Below you will find mean nearest-neighbour distance and surface energy of 9 films that contain silicon. The numbers come from Tersoff calculations run in LAMMPS 22 Jul 2025.

```
crystal	crystal structure	film	mean nearest-neighbour distance (Å)	surface energy (J/m²)
SiO2(10-10)	P3_121	15.9 Å	1.629	2.523
Si2C3(001)	C2/m	4.2 Å	1.669	1.995
SiC2(11-20)	P3m1	7.4 Å	1.675	1.355
SiC(11-20)	P3m1	6.2 Å	1.715	2.339
Si5C3(11-20)	P3m1	7.9 Å	1.865	1.480
Si3C(110)	Imm2	9.7 Å	1.878	2.155
Si2C(10-10)	P-3m1	11.1 Å	1.895	1.529
Si7C(010)	Cm	9.1 Å	2.086	1.142
Si9C(100)	Imm2	7.3 Å	2.124	1.250
```

The surface energy is highest for SiO2(10-10), at 2.523 J/m², and lowest for Si7C(010), at 1.142 J/m². In most cases a higher surface energy goes along with a smaller mean nearest-neighbour distance. Si3C(110) goes against this: its surface energy is higher than that of SiC2(11-20) (2.155 J/m² against 1.355 J/m²), yet its mean nearest-neighbour distance is larger (1.878 Å against 1.675 Å). SiC(11-20) and Si2C3(001) do not follow the trend either. The surface energy of SiC(11-20) is higher (2.339 J/m² versus 1.995 J/m²), while its mean nearest-neighbour distance is larger (1.715 Å versus 1.669 Å for Si2C3(001)).